## Table of density of states near the Fermi level, mean nearest-neighbour distance and work function for films that contain silver

The table below lists density of states near the Fermi level, mean nearest-neighbour distance and work function for 19 films that contain silver. These are calculated values, obtained with PBE using GPAW 26.7.0.

| crystal | crystal structure | film | DOS within 0.2 eV of the Fermi level (states/eV per atom) | mean nearest-neighbour distance (Å) | work function (eV) |
|---|---|---|---|---|---|
| Y3Ag2(100) | P4/mbm | 12.5 Å | 1.16 | 2.994 | 3.4 |
| Fe2CoAg(110) | Pmmm | 6.4 Å | 1.12 | 2.461 | 4.7 |
| Nb3Ag2(110) | – | 12 Å, Ag at the surface | 0.98 | 2.837 | 4.1 |
| TiAg(100) | P4/nmm | 8.7 Å | 0.91 | 2.776 | 3.6 |
| ScAg2(100) | – | 7 Å, Ag at the surface | 0.81 | 2.850 | 3.6 |
| Sc3Ag4Au2(001) | – | 14 Å, Au at the surface | 0.71 | 2.873 | 4.8 |
| SrCoAgAs2(100) | P4/nmm | 8.7 Å | 0.69 | 2.587 | 3.8 |
| Ag3Au(111) | – | 7 Å, Ag at the surface | 0.50 | 2.923 | 4.7 |
| Cs2AgF4(001) | I4/mmm | 14.8 Å | 0.46 | 2.473 | 4.2 |
| Al3Ag(010) | C2/m | 7.4 Å | 0.42 | 2.766 | 4.1 |
| AgAs2(001) | Pnnm | 9.1 Å | 0.41 | 2.535 | 4.2 |
| InAgAu3(11-20) | P3m1 | 9.2 Å | 0.36 | 2.792 | 4.6 |
| LiAgPdGe(110) | – | 9 Å, Pd at the surface | 0.33 | 2.622 | 4.2 |
| AgAu(11-20) | R-3m | 8.8 Å | 0.32 | 2.856 | 4.6 |
| LiAg2(0001) | P-3m1 | 6.9 Å | 0.32 | 2.737 | 4.2 |
| Li2Ag5(100) | C2/m | 9.7 Å | 0.31 | 2.802 | 3.9 |
| AgAu2(0001) | – | 7 Å, Au at the surface | 0.30 | 2.931 | 5.0 |
| Ag3Au2(0001) | – | 12 Å, Au at the surface | 0.29 | 2.917 | 5.0 |
| Cu2AgSn(010) | P2_1/m | 8.9 Å | 0.29 | 2.675 | 4.5 |

The mean nearest-neighbour distance is largest for Y3Ag2(100), with 2.994 Å, and smallest for Fe2CoAg(110), with 2.461 Å. For these crystals, knowing the mean nearest-neighbour distance does not help much in guessing the work function. The mean nearest-neighbour distance is almost identical for TiAg(100) (2.776 Å) and InAgAu3(11-20) (2.792 Å), while the work function is quite different: 3.6 eV against 4.6 eV.